Barium-doped crystals that contain oxygen and their calculated distance to the site's neighbours and change in volume per atom

Table 1 gives calculated values of distance to the site's neighbours and change in volume per atom for 19 barium-doped crystals that contain oxygen. The calculations used PET-OMat-S and were run in UPET.

| crystal | crystal structure | defect | mean distance to neighbours (Å) | change in volume (%) |
|---|---|---|---|---|
| Rb2Hf2O5 | P4/mmm | Ba-doped, cell of 36 atoms | 3.21 | 0.559 |
| CsRbSb2O6 | Fm-3m | Ba-doped, cell of 40 atoms | 2.87 | 1.296 |
| KNbO3 | Amm2 | Ba-doped, cell of 30 atoms | 2.86 | -1.494 |
| Sr3HfTi2O9 | P4/mmm | Ba-doped, cell of 30 atoms | 2.86 | 1.067 |
| K2TaNbO6 | Fm-3m | Ba-doped, cell of 40 atoms | 2.85 | 0.993 |
| CsO2 | I4/mmm | Ba-doped, cell of 24 atoms | 2.85 | -4.853 |
| SrCaTi2O6 | I-42m | Ba-doped, cell of 40 atoms | 2.82 | 1.111 |
| K2MoO4 | C2/m | Ba-doped, cell of 28 atoms | 2.79 | 0.154 |
| NaLaScNbO6 | C2/m | Ba-doped, cell of 40 atoms | 2.79 | 1.206 |
| LiLa2FeO6 | R-3 | Ba-doped, cell of 40 atoms | 2.78 | 1.202 |
| SrO | rock salt | Ba-doped, cell of 32 atoms | 2.70 | 1.680 |
| ZrFe2PbO6 | R3 | Ba-doped, cell of 40 atoms | 2.69 | 0.766 |
| Y2O3 | P-3m1 | Ba-doped, cell of 45 atoms | 2.67 | 3.270 |
| NaLiNb2O6 | R3 | Ba-doped, cell of 40 atoms | 2.67 | 5.569 |
| La2TiZnO6 | R-3 | Ba-doped, cell of 30 atoms | 2.65 | 1.564 |
| La2AlGaO6 | R-3 | Ba-doped, cell of 30 atoms | 2.64 | 1.520 |
| La5YO9 | P3m1 | Ba-doped, cell of 45 atoms | 2.59 | 1.742 |
| Sr2GeO4 | Ama2 | Ba-doped, cell of 28 atoms | 2.59 | 2.012 |
| MgO2 | Pa-3 | Ba-doped, cell of 48 atoms | 2.57 | 4.842 |

The distance to the site's neighbours ranges from 2.57 Å for Ba-doped MgO2 to 3.21 Å for Ba-doped Rb2Hf2O5. Where the distance to the site's neighbours is larger, the change in volume per atom is usually smaller.

The trend does not hold for Ba-doped CsRbSb2O6 relative to Ba-doped K2MoO4. The distance to the site's neighbours is larger for Ba-doped CsRbSb2O6 (2.87 Å) than for Ba-doped K2MoO4 (2.79 Å). The change in volume per atom of Ba-doped CsRbSb2O6 (1.296 %) is nonetheless larger than that of Ba-doped K2MoO4 (0.154 %). The distance to the site's neighbours is almost identical for Ba-doped CsRbSb2O6 (2.87 Å) and Ba-doped CsO2 (2.85 Å). The change in volume per atom, by contrast, is 1.296 % for Ba-doped CsRbSb2O6 and -4.853 % for Ba-doped CsO2.